### A table of elastic constant C33 and Young's modulus for crystals of space group P-6m2

For 13 crystals of space group P-6m2 we list here the elastic constant C33 and Young's modulus, which were obtained from calculations with MACE-MPA-0+D3(BJ), carried out in MACE.

```
crystal    C33 (GPa)  Young's modulus (GPa)
GaInSeS        32.16                     40
B6PN5          67.11                    162
AlGaB2N4       68.98                    123
Y4As2Se3       92.19                     41
Y2GaInS6      100.02                     47
Sc2CdSnO6     147.32                     79
Lu2YGaO6      194.18                    164
Y4As2O3       195.37                     58
MgSc2SnO6     223.79                     90
Sc2GaInO6     230.57                    167
Lu2AlGaO6     244.96                    210
AlGaIn2O6     283.70                    206
Ga2InCuO4     357.13                    162
```

Among these crystals the Young's modulus is highest for Lu2AlGaO6, at 210 GPa, and lowest for GaInSeS, at 40 GPa. A tendency can be seen between the two properties, in that a higher elastic constant C33 usually comes with a higher Young's modulus.

Compare Y4As2O3 and B6PN5. Although the elastic constant C33 of Y4As2O3 is higher (195.37 GPa against 67.11 GPa), its Young's modulus (58 GPa) is lower than the 162 GPa of B6PN5. The tendency is broken as well by Ga2InCuO4 and Sc2GaInO6. Of the two, Ga2InCuO4 has the higher elastic constant C33 (357.13 GPa against 230.57 GPa), whereas its Young's modulus is lower: 162 GPa for Ga2InCuO4 and 167 GPa for Sc2GaInO6. Lu2YGaO6 and Y4As2O3 have nearly the same elastic constant C33, 194.18 GPa and 195.37 GPa, but their Young's moduli differ clearly, at 164 GPa and 58 GPa. Averaged over the 3 crystals that contain aluminium, the Young's modulus comes to 180 GPa, compared with 101 GPa for the remainder.